**Computed formation energy, density and mean nearest-neighbour distance across crystals of two elements**

Listed below are the formation energy, density and mean nearest-neighbour distance of 16 crystals of two elements. The numbers come from calculations with WC as the method and SIESTA as the code.

| crystal | formation energy (eV/atom) | density (g/cm³) | mean nearest-neighbour distance (Å) |
|---|---|---|---|
| TiMo4 (Fmmm) | −0.062 | 9.23 | 2.70 |
| FeB4 (Pnnm) | −0.227 | 4.60 | 1.77 |
| LaH2 (fluorite) | −0.737 | 5.34 | 2.42 |
| Ni7Si4 (P-6m2) | −0.533 | 7.00 | 2.30 |
| TaMo4 (Fmmm) | −0.061 | 11.81 | 2.71 |
| Si7Ge9 (Pm) | 0.022 | 4.02 | 2.40 |
| NiCu2 (Immm) | 0.033 | 9.41 | 2.48 |
| GaSi (I-4m2) | 0.218 | 4.81 | 2.60 |
| NbO2 (I4_1/amd) | −2.741 | 5.92 | 2.01 |
| TaNb2 (cubic Laves) | 0.146 | 11.13 | 2.84 |
| Si3Sn (P3m1) | 0.142 | 3.56 | 2.43 |
| Cu3Sn (P6_3/mmc) | −0.008 | 9.23 | 2.59 |
| TaAl (CsCl type) | 0.097 | 10.55 | 2.77 |
| BP (NiAs type) | 0.632 | 3.37 | 2.17 |
| CdSb (Pbca) | 0.037 | 6.79 | 2.80 |
| BP (zinc blende) | −0.461 | 2.96 | 1.97 |

Crystals with a larger mean nearest-neighbour distance tend to have a higher density as well. Si3Sn and NbO2 go against this tendency: Si3Sn has the larger mean nearest-neighbour distance (2.43 Å against 2.01 Å), yet its density is lower, 3.56 g/cm³ against 5.92 g/cm³. In the density column, the top value is found for TaMo4 and the bottom value for BP (zinc blende), 11.81 g/cm³ and 2.96 g/cm³ respectively.